# Crystals that contain tin: calculated minimum optical phonon frequency and formation energy

Here are the minimum optical phonon frequency and formation energy I calculated for 12 crystals that contain tin, using r2SCAN+rVV10 as implemented in VASP 6.6.1.

| crystal | min. optical phonon at Γ (cm⁻¹) | formation energy (eV/atom) |
|---|---|---|
| SnSe (Cmcm) | -63 | -0.47 |
| SiGeSn2 (P-4m2) | 61 | 0.10 |
| MoSnS4 (P2/m) | -75 | -0.57 |
| SiSnC2 (R3m) | 121 | 0.59 |
| SnSb2Te4 (R-3m) | 33 | -0.18 |
| SnSe (Pnma) | 33 | -0.48 |
| SnTe (Pnma) | 19 | -0.27 |
| SnO (P4/nmm) | 117 | -1.45 |
| MgSnN2 (P3m1) | 134 | -0.49 |
| Sn2SeS (Pmn2_1) | 37 | -0.51 |
| Hg2Sn (antifluorite) | 62 | 0.12 |
| MgSn3O4 (P4mm) | 34 | -1.71 |

I looked for a link between the formation energy and the minimum optical phonon frequency, but within this table there is none that stands out. No crystal in the table has a minimum optical phonon frequency above that of MgSnN2, which is 134 cm⁻¹, or below that of MoSnS4, which is -75 cm⁻¹. Negative values in the phonon table are imaginary frequencies rather than real ones. Wherever they turn up, the structure cannot be stable in this form.